### Maximum atomic spin moment and maximum atomic orbital moment across crystals of space group P4/mmm that contain nickel

Below you'll find 12 crystals of space group P4/mmm that contain nickel with their maximum atomic spin moment and maximum atomic orbital moment. These are calculated values. The method was PBEsol+SOC, run in VASP. Before these calculations, the structures were relaxed with PBEsol. The mean atomic mass is not a result of the calculations. It follows from the formula.

| crystal | max. spin moment of an atom (μB) | mean atomic mass (u) | max. orbital moment of an atom (μB) |
|---|---|---|---|
| Co2NiAg | 1.72 | 71.11 | 0.10 |
| Co2NiPt | 1.74 | 92.91 | 0.09 |
| Co2NiIr | 1.49 | 92.19 | 0.09 |
| Fe2Ni2Pd5Si | 2.93 | 78.93 | 0.09 |
| CoNi | 1.65 | 58.81 | 0.08 |
| FeCo2Ni | 2.60 | 58.10 | 0.07 |
| SrNiO2 | 0.42 | 44.58 | 0.06 |
| Co2NiSn | 1.00 | 73.82 | 0.06 |
| FeNi | 2.53 | 57.27 | 0.05 |
| Mn4Co3Ni | 3.14 | 56.91 | 0.04 |
| MnNi6Sn | 3.08 | 65.73 | 0.02 |
| Ga2CoNi | 0.30 | 64.27 | 0.01 |

Mn4Co3Ni comes out with the largest maximum atomic spin moment, 3.14 μB. At the other end is Ga2CoNi, with 0.30 μB. Maximum atomic spin moment and mean atomic mass don't seem to be related here in any clear way. Similar maximum atomic spin moment doesn't mean similar mean atomic mass here. Co2NiAg and Co2NiPt have 1.72 μB and 1.74 μB for the first, and 71.11 u and 92.91 u for the second. The 3 crystals that contain iron have a mean maximum atomic spin moment of 2.69 μB. The others average 1.62 μB.